# Elastic constant C13 and longitudinal speed of sound for a set of crystals of space group P4/mmm that contain arsenic

This table holds calculated elastic constant C13 and longitudinal speed of sound for 13 crystals of space group P4/mmm that contain arsenic. The calculations used PET-OMat-S and were run in UPET.

```json
[
  {"crystal": "RbSr3AsSe2", "C13 (GPa)": 9.6, "longitudinal speed of sound (km/s)": 3.635},
  {"crystal": "NaLaAsI", "C13 (GPa)": 11.5, "longitudinal speed of sound (km/s)": 3.740},
  {"crystal": "CsHg4As3", "C13 (GPa)": 16.4, "longitudinal speed of sound (km/s)": 1.952},
  {"crystal": "AlPbAsSe", "C13 (GPa)": 25.2, "longitudinal speed of sound (km/s)": 3.771},
  {"crystal": "AlSnAsSe", "C13 (GPa)": 25.4, "longitudinal speed of sound (km/s)": 4.533},
  {"crystal": "AlGeAsSe", "C13 (GPa)": 27.6, "longitudinal speed of sound (km/s)": 4.969},
  {"crystal": "AlInAs2", "C13 (GPa)": 34.1, "longitudinal speed of sound (km/s)": 4.382},
  {"crystal": "GaAlAs2", "C13 (GPa)": 34.4, "longitudinal speed of sound (km/s)": 4.731},
  {"crystal": "YAlAs2", "C13 (GPa)": 42.6, "longitudinal speed of sound (km/s)": 5.084},
  {"crystal": "ScAlAs2", "C13 (GPa)": 42.8, "longitudinal speed of sound (km/s)": 5.470},
  {"crystal": "KPd2As2", "C13 (GPa)": 45.6, "longitudinal speed of sound (km/s)": 3.902},
  {"crystal": "LaPd2As2", "C13 (GPa)": 62.8, "longitudinal speed of sound (km/s)": 3.891},
  {"crystal": "Zr2AsN", "C13 (GPa)": 68.7, "longitudinal speed of sound (km/s)": 6.395}
]
```

Where the elastic constant C13 is higher, the longitudinal speed of sound is mostly higher too. LaPd2As2 and AlGeAsSe go against this tendency. LaPd2As2 has the higher elastic constant C13 of the two (62.8 GPa against 27.6 GPa). Yet its longitudinal speed of sound is lower: 3.891 km/s against 4.969 km/s. Down the group, with only one element changed, the elastic constant C13 falls steadily: AlGeAsSe 27.6 GPa, AlSnAsSe 25.4 GPa, AlPbAsSe 25.2 GPa. Zr2AsN has the highest elastic constant C13 in the table, at 68.7 GPa. RbSr3AsSe2 has the lowest, at 9.6 GPa.